## Band gaps of crystals of space group P1

For 8 crystals of space group P1, the band gaps were calculated with LDA using VASP 6.6.1, and the results are given below. All structures used here had been relaxed beforehand with PBEsol. The mean atomic mass required no calculation. It was determined from the formula of each crystal.

```
crystal,band gap (eV),mean atomic mass (u)
CoCuAgRh,0.0,83
Li2H6SeSO10,4.0,15
Ge2SnTe2Se,0.3,100
La2YScBe4O10,4.2,34
YSc2In2N5,1.3,48
LuScSiGeO7,4.5,39
CoCu2Ag2Rh3,0.0,89
HfMn3Fe3Si4Ge2,0.0,59
```

The 3 crystals that contain oxygen had a mean band gap of 4.2 eV, the others one of 0.3 eV. Crystals with a higher mean atomic mass mostly had a smaller band gap. Against this tendency, the band gap of Ge2SnTe2Se (0.3 eV) was larger than that of CoCuAgRh (0.0 eV), even though its mean atomic mass was higher (100 u against 83 u). Another exception was found for LuScSiGeO7 and Li2H6SeSO10. The mean atomic mass of LuScSiGeO7, 39 u, was higher than that of Li2H6SeSO10, 15 u, but the band gap of LuScSiGeO7, 4.5 eV, was larger than that of Li2H6SeSO10, 4.0 eV.

The band gaps here were calculated with LDA, which usually gives smaller values than measurement.